The table below gives the density, lattice parameter a and maximum zone-centre phonon frequency without LO shift of 8 crystals of space group P3m1, calculated with r2SCAN+rVV10 in the unnamed code.

| crystal | density (g/cm³) | a (Å) | max. phonon at Γ, no LO shift (cm⁻¹) |
|---|---|---|---|
| AlIn2As3 | 5.08 | 4.199 | 361 |
| Zr2SeS3 | 4.21 | 3.702 | 341 |
| GaInSb2 | 5.63 | 4.447 | 211 |
| ZnSiGe2O5 | 4.64 | 2.901 | 771 |
| AlIn2Sb3 | 5.26 | 4.524 | 315 |
| Ga3InSe4 | 5.18 | 3.815 | 303 |
| Bi5AsTe3Se3 | 7.76 | 4.251 | 186 |
| AlIn2P3 | 4.08 | 4.060 | 437 |

The maximum zone-centre phonon frequency without LO shift and the density tend to move in opposite directions: crystals with a higher maximum zone-centre phonon frequency without LO shift mostly show a lower density. For AlIn2As3 and Zr2SeS3 the tendency is reversed. The maximum zone-centre phonon frequency without LO shift is 361 cm⁻¹ for AlIn2As3 and 341 cm⁻¹ for Zr2SeS3, while the density is 5.08 g/cm³ and 4.21 g/cm³, so that the density of AlIn2As3 is higher despite its higher maximum zone-centre phonon frequency without LO shift.